# Maximum atomic spin moment, defect formation energy and maximum gap near the Fermi level of point defects in crystals that contain gallium

Calculated maximum atomic spin moment, defect formation energy and maximum gap near the Fermi level of 10 point defects in crystals that contain gallium are given below. Method: r2SCAN. Program: VASP 6.6.1.

| crystal | crystal structure | defect | max. spin moment of an atom (μB) | defect formation energy (eV) | max. gap near the Fermi level (eV) |
|---|---|---|---|---|---|
| Mg2Al3GaO8 | R-3m | Al vacancy, cell of 27 atoms | 0.475 | 12.6 | 4.0 |
| GaAlAs2 | Cm | Ga vacancy (site 2 of 3), cell of 35 atoms | 0.194 | 3.9 | 1.1 |
| CaGa2O4 | spinel | Ca vacancy, cell of 27 atoms | 0.431 | 9.0 | 2.2 |
| GaAlN2 | Cm | N vacancy (site 4 of 6), cell of 35 atoms | 0.082 | 6.6 | 2.4 |
| Li3AlGa2O6 | C2/m | Li vacancy (site 2 of 2), cell of 35 atoms | 0.112 | 5.4 | 5.2 |
| Ga2BiSe4 | P4/nnc | Bi vacancy, cell of 27 atoms | 0.117 | 2.6 | 1.4 |
| Ga4P3N | P-4m2 | P interstitial, cell of 33 atoms | 0.270 | 1.3 | 0.5 |
| Al2GaInN4 | P-42m | In vacancy, cell of 31 atoms | 0.482 | 5.7 | 1.0 |
| Al2GaInO6 | R3 | Ga vacancy, cell of 39 atoms | 0.566 | 9.6 | 3.0 |
| Sc2AlGaO6 | Cm | Sc vacancy (6-fold site), cell of 29 atoms | 0.672 | 12.0 | 3.2 |

Defect formation energy and maximum gap near the Fermi level tend to rise together: where defect formation energy is higher, maximum gap near the Fermi level is mostly larger. Against the tendency: defect formation energy 9.0 eV for the Ca vacancy in CaGa2O4 and 5.4 eV for the Li vacancy in Li3AlGa2O6, maximum gap near the Fermi level 2.2 eV and 5.2 eV. The maximum gap near the Fermi level of the Ca vacancy in CaGa2O4 is thus smaller despite its higher defect formation energy. The highest defect formation energy belongs to the Al vacancy in Mg2Al3GaO8, at 12.6 eV. The lowest belongs to the P interstitial in Ga4P3N, at 1.3 eV. The energies given are for neutral defects, with the pure elements as the source and sink of exchanged atoms.